## Minimum direct gaps for a set of crystals of space group P-6m2

For this exercise I calculated the minimum direct gaps of 12 crystals of space group P-6m2 with r2SCAN+D4, running VASP 6.6.1, and collected the results in the table below. For the structures themselves I relied on a prior relaxation with PBE+D3(BJ). Unlike the other columns, the mean atomic mass needs no calculation beyond the formula.

| crystal | minimum direct gap (eV) | mean atomic mass (u) |
|---|---|---|
| AlB5N6 | 4.325 | 14 |
| Al2GaBN4 | 2.075 | 24 |
| Al2PN | 1.050 | 25 |
| Al2SeS | 2.729 | 41 |
| GaInS2 | 1.419 | 62 |
| InS | 1.158 | 73 |
| GaInSe2 | 0.827 | 86 |
| InSe | 0.699 | 97 |
| GaInTeSe | 0.669 | 98 |
| GaTe | 0.867 | 99 |
| GaInTe2 | 0.592 | 110 |
| InTe | 0.601 | 121 |

A higher mean atomic mass tends to come with a smaller minimum direct gap here, although the pattern is not strict. There are exceptions, such as GaInS2 and Al2PN: GaInS2 has the higher mean atomic mass (62 u against 25 u), yet its minimum direct gap is larger (1.419 eV against 1.050 eV). The largest minimum direct gap in the table belongs to AlB5N6 (4.325 eV), the smallest to GaInTe2 (0.592 eV). Averaged over the 4 crystals that contain aluminium, the minimum direct gap is 2.545 eV, against 0.854 eV for the rest.